Listed below are 9 crystals that contain niobium with their volume per atom and maximum zone-centre phonon frequency without LO shift. All values were calculated with rVV10 in VASP.

| crystal | structure | volume per atom (Å³) | max. phonon at Γ, no LO shift (cm⁻¹) |
|---|---|---|---|
| NbN | NiAs type | 11.01 | 627 |
| NbV | CsCl type | 16.11 | 241 |
| NbRu | CsCl type | 16.35 | 136 |
| NbW | CsCl type | 17.38 | 229 |
| TiNb | CsCl type | 17.66 | 216 |
| TaNb | CsCl type | 18.62 | 194 |
| NbRuSb | half-Heusler | 20.40 | 217 |
| NbSbSe4 | P-6m2 | 25.22 | 247 |
| NbTe2 | R3m | 28.09 | 223 |

Of all crystals listed, NbN has the highest maximum zone-centre phonon frequency without LO shift, at 627 cm⁻¹, and NbRu the lowest, at 136 cm⁻¹. No clear tendency is found when the volume per atom is compared with the maximum zone-centre phonon frequency without LO shift in this set.